### Outward shift of the neighbours, maximum shift of a host atom and gap between filled and empty levels for a set of point defects in crystals that contain gallium

The table below holds the outward shift of the neighbours, maximum shift of a host atom and gap between filled and empty levels for 17 point defects in crystals that contain gallium. All values are computed with PBE+D3(BJ) in GPAW.

\begin{tabular}{lrrrrr}
\hline
crystal & crystal structure & defect & mean outward shift of neighbours (Å) & max. shift of a host atom (Å) & gap between filled and empty levels (eV) \\
\hline
Ga2InSe3 & P3m1 & Ga vacancy (site 1 of 4), cell of 35 atoms & -0.593 & 1.2 & 0.00 \\
GaInSe2 & R3m & Ga vacancy, cell of 27 atoms & -0.562 & 1.2 & 0.00 \\
Ga8TeSe7 & P3m1 & Se vacancy (site 1 of 7), cell of 47 atoms & -0.337 & 0.3 & 0.13 \\
GaIn3Te2Se2 & P3m1 & Se vacancy (next to 3 In), cell of 31 atoms & -0.256 & 0.3 & 0.16 \\
GaInS2 & P-6m2 & S vacancy (next to 3 In), cell of 31 atoms & -0.238 & 0.2 & 0.65 \\
Ga3Se2S & Cm & S vacancy (site 1 of 2), cell of 35 atoms & -0.238 & 0.4 & 0.38 \\
Ga4TeSe2S & P3m1 & Ga vacancy (site 2 of 4), cell of 31 atoms & -0.216 & 1.6 & 0.00 \\
Ga8Te4Se3S & P3m1 & S-on-Te antisite (site 3 of 4), cell of 48 atoms & -0.140 & 0.1 & 0.18 \\
Ga4Te3S & P3m1 & S vacancy, cell of 31 atoms & -0.035 & 0.1 & 0.07 \\
GaIn3Se3S & P3m1 & S-on-Se antisite (site 3 of 3), cell of 32 atoms & -0.028 & 0.0 & 0.49 \\
Ga2In2Se3S & P3m1 & S-on-Se antisite (site 1 of 3), −0.5\% biaxial strain in the (0001) plane, cell of 32 atoms & -0.019 & 0.0 & 0.58 \\
AlGa2AsP2 & P3m1 & Al-on-Ga antisite (next to 3 As and 1 P), cell of 24 atoms & -0.013 & 0.0 & 1.37 \\
GaInSeS & P-6m2 & Se-on-S antisite, cell of 32 atoms & 0.038 & 0.0 & 0.61 \\
Ga4Se3S & P3m1 & Se-on-S antisite (site 1 of 2), cell of 48 atoms & 0.057 & 0.1 & 0.92 \\
Ga4TeSeS2 & P3m1 & Te-on-S antisite (site 1 of 2), cell of 32 atoms & 0.101 & 0.1 & 0.54 \\
Ga6TeSe5 & Cm & Se-on-Ga antisite (site 6 of 6), cell of 36 atoms & 0.147 & 0.5 & 0.00 \\
Ga2TeSe & P-3m1 & Se-on-Ga antisite (next to 1 Ga and 3 Te), cell of 32 atoms & 0.257 & 1.3 & 0.00 \\
\hline
\end{tabular}

The maximum shift of a host atom and the gap between filled and empty levels tend to run against each other: where the maximum shift of a host atom is larger, the gap between filled and empty levels is mostly smaller. The S vacancy in GaInS2 has a larger maximum shift of a host atom than the S-on-Se antisite in GaIn3Se3S (0.2 Å against 0.0 Å), yet its gap between filled and empty levels is larger (0.65 eV against 0.49 eV). I see the same kind of exception for the S vacancy in Ga3Se2S and the S vacancy in Ga4Te3S. With 0.4 Å, the S vacancy in Ga3Se2S has a larger maximum shift of a host atom than the S vacancy in Ga4Te3S with 0.1 Å, but its gap between filled and empty levels of 0.38 eV is larger than the 0.07 eV of the S vacancy in Ga4Te3S. Of the crystals in the table, 8 contain tellurium. Their mean gap between filled and empty levels is 0.14 eV, while the others average 0.56 eV.